This table contains mean nearest-neighbour distance, density and formation energy of 11 crystals of space group P6_3mc that contain nitrogen, computed at the PET-OMat-S level with UPET 0.3.1.

| crystal | mean nearest-neighbour distance (Å) | density (g/cm³) | formation energy (eV/atom) |
|---|---|---|---|
| WN | 2.1983 | 16.1 | -0.2759 |
| AgPbN | 2.4151 | 9.8 | 0.7113 |
| MoN | 2.1629 | 9.0 | -0.4944 |
| In5C3N | 2.2185 | 6.7 | 0.7783 |
| Ga2InN3 | 1.9936 | 6.2 | -0.2683 |
| In2BN3 | 1.8697 | 6.2 | 0.2144 |
| AlIn3N4 | 2.0065 | 6.1 | -0.3156 |
| AlGa2N3 | 1.9337 | 5.1 | -0.8281 |
| Al3InN4 | 1.9401 | 4.4 | -1.0523 |
| Sc2BN3 | 1.8337 | 3.3 | -1.0037 |
| Al2BN3 | 1.7283 | 3.2 | -1.0963 |

At the top of the range in formation energy stands In5C3N with 0.7783 eV/atom. At the bottom stands Al2BN3 with -1.0963 eV/atom. Where the formation energy is higher, the density is usually higher too.

An exception is seen for In5C3N and WN: In5C3N has the higher formation energy of the two (0.7783 eV/atom against -0.2759 eV/atom), yet its density is lower (6.7 g/cm³ against 16.1 g/cm³). Averaged over the 4 crystals that contain aluminium, the formation energy is -0.8231 eV/atom. The remaining crystals average -0.0483 eV/atom.